Here are 10 crystals of space group P4/mmm that contain copper. We calculated their formation energy, minimum optical phonon frequency and maximum zone-centre phonon frequency without LO shift with PBE, using VASP 6.6.1.

| crystal | formation energy (eV/atom) | min. optical phonon at Γ (cm⁻¹) | max. phonon at Γ, no LO shift (cm⁻¹) |
|---|---|---|---|
| TaCu | 0.1340 | 155.70 | 206.4 |
| TiAlCu2 | -0.1792 | 120.79 | 321.1 |
| NiCu6Pt | -0.0566 | 99.29 | 241.3 |
| Al4CuAg | 0.0711 | 88.73 | 317.1 |
| La2AlCu | -0.2488 | 74.62 | 212.9 |
| CuAgAu2 | -0.0629 | 64.05 | 182.1 |
| LiCuCl2 | -1.0399 | 14.41 | 209.9 |
| LiCuBr2 | -0.8774 | -39.82 | 166.9 |
| LiCuI2 | -0.6411 | -53.39 | 183.0 |
| LiCuF2 | -1.7962 | -165.92 | 404.1 |

Now compare the minimum optical phonon frequency with the formation energy. A higher minimum optical phonon frequency mostly comes with a higher formation energy. But look at TiAlCu2 and Al4CuAg. TiAlCu2 has the higher minimum optical phonon frequency, 120.79 cm⁻¹ against 88.73 cm⁻¹. Yet its formation energy is lower: -0.1792 eV/atom against 0.0711 eV/atom. Put LiCuCl2 and LiCuI2 side by side as well. Minimum optical phonon frequency: 14.41 cm⁻¹ for LiCuCl2, -53.39 cm⁻¹ for LiCuI2. So LiCuCl2 is the one with the higher minimum optical phonon frequency. Formation energy: -1.0399 eV/atom for LiCuCl2, -0.6411 eV/atom for LiCuI2. Here the formation energy of LiCuCl2 is the lower one. Here's a series where just one element moves down its group: LiCuF2 -165.92 cm⁻¹, LiCuCl2 14.41 cm⁻¹, LiCuBr2 -39.82 cm⁻¹, LiCuI2 -53.39 cm⁻¹. The minimum optical phonon frequency goes up at some steps and down at others. Let's read the phonon table. Any frequency below zero is an imaginary frequency. When one shows up, this form of the structure is not stable.